For 7 crystals of three elements, the volume per atom and density were computed with revPBE+D4 in VASP 6.6.1. The table shows them. Unlike the other columns, the mean atomic mass follows directly from the formula.

| crystal | structure | volume per atom (Å³) | mean atomic mass (u) | density (g/cm³) |
|---|---|---|---|---|
| Li2FeS2 | P-3m1 | 14.7 | 26.8 | 3.034 |
| BiClO | P4/nmm | 18.5 | 86.8 | 7.784 |
| Ge2Sb2Te5 | P-3m1 | 28.6 | 114.1 | 6.626 |
| CsSnI3 | cubic perovskite | 47.9 | 126.5 | 4.387 |
| BaZrO3 | cubic perovskite | 15.1 | 55.3 | 6.103 |
| BaTiO3 | P4mm | 13.3 | 46.6 | 5.841 |
| KTaO3 | cubic perovskite | 13.0 | 53.6 | 6.842 |

Crystals with a larger volume per atom mostly have a higher mean atomic mass as well, though not without exceptions. Compare Li2FeS2 with KTaO3: volume per atom 14.7 Å³ against 13.0 Å³, mean atomic mass 26.8 u against 53.6 u. The volume per atom of Li2FeS2 is larger, and still its mean atomic mass is lower. The 4 crystals that contain oxygen have a mean volume per atom of 15.0 Å³. For the others the mean is 30.4 Å³.